The table below lists the volume per atom and density of 13 crystals of three elements, calculated with PBE in the unnamed plane-wave code. Unlike the other columns, the mean atomic mass comes straight from the formula and not from the calculations.

```
crystal,structure,mean atomic mass (u),volume per atom (Å³),density (g/cm³)
Na4TeC,P4/mmm,38.60,26.3,2.434
HfSi3O8,P3m1,32.56,20.1,2.690
TiCl2F,P-6m2,34.44,20.7,2.767
Sc2AlN3,P6_3mc,26.49,13.1,3.359
Zn4Al3Si9,P1,37.20,16.9,3.651
ZrInS3,cubic perovskite,60.44,23.5,4.266
RbAgBr2,P4/mmm,88.29,33.7,4.349
Cs3Sc2Hf,P6/mmm,111.19,41.9,4.406
Ga3InAs4,I-42m,77.96,25.1,5.160
AlIn3Sb2,P6/mmm,102.49,29.6,5.752
TlMoS2,P4/mmm,91.11,23.7,6.388
In2BiN2,I4/mmm,93.33,23.3,6.648
PdW2Si5,P4/mmm,76.82,14.1,9.059
```

With 41.9 Å³, the volume per atom of Cs3Sc2Hf is the largest in this table. The volume per atom of Sc2AlN3, 13.1 Å³, is the smallest. Crystals with a larger volume per atom tend to have a higher mean atomic mass as well. Na4TeC and In2BiN2 go against this tendency. The volume per atom is 26.3 Å³ for Na4TeC and 23.3 Å³ for In2BiN2, so it is larger for Na4TeC, but the mean atomic mass of Na4TeC is lower: 38.60 u compared with 93.33 u. Comparing TiCl2F with PdW2Si5 gives another case of this kind. Of the two, TiCl2F has the larger volume per atom (20.7 Å³, compared with 14.1 Å³), yet its mean atomic mass (34.44 u) is lower than that of PdW2Si5 (76.82 u). Averaged over the 3 crystals that contain silicon, the volume per atom comes to 17.0 Å³. The other crystals average 26.1 Å³.